For 6 point defects in crystals that contain tungsten, the table gives distance to the site's neighbours, change in volume per atom and density of states near the Fermi level. The values come from HISS calculations that I run in the unnamed code.

| crystal | crystal structure | defect | mean distance to neighbours (Å) | change in volume (%) | DOS within 0.4 eV of the Fermi level (states/eV per atom) |
|---|---|---|---|---|---|
| WB2 | P6_3/mmc | V-doped, cell of 48 atoms | 2.28 | -0.651 | 0.21 |
| WN | WC type | Sr-doped, cell of 36 atoms | 2.37 | 3.673 | 0.27 |
| W2B | I4/mcm | Ga-doped, cell of 24 atoms | 2.47 | 2.995 | 0.38 |
| Ni4W | I4/m | Au-doped, cell of 30 atoms | 2.59 | 2.148 | 0.44 |
| Rh3W | P6_3/mmc | Mo-doped, cell of 24 atoms | 2.68 | -0.083 | 0.50 |
| W | bcc | Li-doped, cell of 32 atoms | 2.74 | -0.489 | 0.28 |

The density of states near the Fermi level is highest for Mo-doped Rh3W, at 0.50 states/eV per atom, and lowest for V-doped WB2, at 0.21 states/eV per atom. Crystals with a higher density of states near the Fermi level mostly have a larger distance to the site's neighbours as well, though not without exception. Compare Au-doped Ni4W with Li-doped W. The density of states near the Fermi level is 0.44 states/eV per atom for Au-doped Ni4W and 0.28 states/eV per atom for Li-doped W. The distance to the site's neighbours is 2.59 Å and 2.74 Å. So Au-doped Ni4W has the higher density of states near the Fermi level and yet the smaller distance to the site's neighbours.